Table of minimum direct gaps: crystals of four elements

Calculated values of minimum direct gaps follow for 8 crystals of four elements. Method: LDA. Program: Elk. Geometries come from an earlier relaxation with r2SCAN+D3(BJ). Unlike the other columns, mean atomic mass follows from the formula alone.

```
crystal      structure  mean atomic mass (u)  minimum direct gap (eV)
Hg3Bi2S2Cl8       C2/m                    91                    2.880
Cd3Bi2S2Cl8       C2/m                    74                    2.672
WMoSe2S2          P3m1                    84                    1.396
W2TeSeS2          P3m1                   106                    1.283
WMoSe3S         P2_1/m                    91                    1.257
ZrSnSe2S2         P3m1                    72                    1.128
WMoTe2S2            Cm                   100                    1.105
PtSn2Se2S4        C2/m                    80                    1.038
```

In this set, the minimum direct gap does not follow the mean atomic mass in any clear way.